This entry collects the electron affinity and ionisation energy of 17 films that contain phosphorus. All values come from r2SCAN calculations run in GPAW.

```
crystal	crystal structure	film	electron affinity (eV)	ionisation energy (eV)
Ca2PI(11-20)	R-3m	4.3 Å	2.064	4.05
Al3AsPN(11-20)	P3m1	3.7 Å	3.664	5.75
AlIn2P3(010)	Cc	7.0 Å	3.717	5.59
AlInSbP(11-20)	P3m1	8.5 Å	3.760	5.38
Ag3PS4(100)	Pmn2_1	15.1 Å	3.778	5.76
TaNbP2(010)	Pc	9.4 Å	3.990	4.02
InP(11-20)	wurtzite	6.2 Å	4.145	5.69
In3AsP2(010)	Imm2	18.9 Å	4.241	5.24
AlInP2(100)	P-4m2	14.0 Å	4.249	5.54
AlInAsP(11-20)	P3m1	6.2 Å	4.280	5.71
HgP4(010)	P2_1/c	13.0 Å	4.386	5.07
In5Sb3P2(100)	Imm2	6.6 Å	4.426	5.04
In3SbAsP(010)	Imm2	6.6 Å	4.457	4.89
Al4InSb4P(100)	I-4	14.4 Å	4.477	5.14
Al3As2P(100)	I-4m2	10.0 Å	4.481	5.68
AlIn2SbP2(11-20)	P-3m1	3.8 Å	4.727	4.92
B3AsP2(11-20)	P3m1	6.5 Å	4.970	5.80
```

No consistent pattern links the ionisation energy to the electron affinity among these crystals. At 4.970 eV, the electron affinity of B3AsP2(11-20) is the largest listed, whereas that of Ca2PI(11-20), at 2.064 eV, is the smallest.